## Elastic constant C12, shear modulus and minimum optical phonon frequency of crystals that contain aluminium: calculated values

The table lists the calculated elastic constant C12, shear modulus and minimum optical phonon frequency of 10 crystals that contain aluminium, obtained at the PET-MAD-S 1.6+D3(BJ) level with UPET.

\begin{tabular}{lrrrr}
\hline
crystal & structure & C12 (GPa) & shear modulus (GPa) & min. optical phonon at Γ (cm⁻¹) \\
\hline
Al5Sb2P3 & R3m & 43.09 & 37 & 43 \\
Al5Sb4As & I-4 & 34.82 & 30 & 81 \\
Al2BAsP2 & I-4m2 & 33.52 & 60 & 111 \\
ScAlGaN3 & I4mm & 52.65 & 167 & 153 \\
Al2InSb3 & I-4m2 & 22.87 & 24 & 45 \\
YAlN2 & P4/mmm & 74.48 & 144 & -322 \\
AlGa2InSe4 & P3m1 & 26.52 & 20 & 13 \\
Al4Te2SeS & P3m1 & 22.05 & 18 & 23 \\
InAlSb2 & P-4m2 & 23.34 & 22 & 46 \\
Sc3Al4InN8 & R-3m & 118.15 & 172 & 172 \\
\hline
\end{tabular}

- Among these crystals, Sc3Al4InN8 had the highest elastic constant C12, at 118.15 GPa, and Al4Te2SeS the lowest, at 22.05 GPa.
- The elastic constant C12 and the shear modulus tended to go up together in this table.
- A counterexample came from AlGa2InSe4 and Al2InSb3: with 26.52 GPa the elastic constant C12 of AlGa2InSe4 was higher than the 22.87 GPa of Al2InSb3, but its shear modulus of 20 GPa was lower than 24 GPa.
- Among the 3 crystals that contain nitrogen, the elastic constant C12 averaged 81.76 GPa, against 29.46 GPa among the rest.

In the table of phonon frequencies, a negative value stood for an imaginary frequency, which meant that the structure was not stable in this form.